### Calculated Young's modulus and elastic constant C33 for crystals of space group R3m

The following table covers 17 crystals of space group R3m. It shows their calculated Young's modulus and elastic constant C33, obtained with PET-OMat-S+D3(BJ) in UPET 0.3.1.

```
crystal      Young's modulus (GPa)  C33 (GPa)
TiSi8SnC10                     317     477.47
Sc2AlIn2N5                     304     400.33
Y2ScAlN4                       281     391.13
ZnSiN2                         235     365.94
Ti2GaNi2P                      210     282.50
Al2PN                          156     276.19
AlGa4P5                        125     169.98
ScInN2                         124     219.27
Al5As2P3                       111     160.34
Hg7Se2S5                        42      85.06
SnSb2Te2Se2                     41      38.26
Cd5TeSe2S2                      37      80.16
Cd3HgTe3S                       34      52.53
HgCdTe2                         32      63.57
MgHgTe2                         31      56.87
CdPbTe2                         20      27.80
Sc4CdAs4S                       12      71.80
```

The highest Young's modulus in this set belongs to TiSi8SnC10, and the lowest Young's modulus belongs to Sc4CdAs4S. Their values are 317 GPa and 12 GPa. For most crystals here, the Young's modulus and the elastic constant C33 change in the same direction. A higher Young's modulus usually comes with a higher elastic constant C33. The tendency does not hold everywhere. Take SnSb2Te2Se2 and Sc4CdAs4S. The Young's modulus of SnSb2Te2Se2 is 41 GPa and that of Sc4CdAs4S is 12 GPa, so SnSb2Te2Se2 has the higher Young's modulus. Even so, the elastic constant C33 of SnSb2Te2Se2 is lower than that of Sc4CdAs4S, 38.26 GPa compared with 71.80 GPa. Of the crystals in the table, 6 contain tellurium. These have a mean Young's modulus of 32 GPa. The other crystals have a mean of 174 GPa.

Not every crystal in this list is known to be makeable. Calculations like these do not settle that question, and some of the crystals exist only on paper.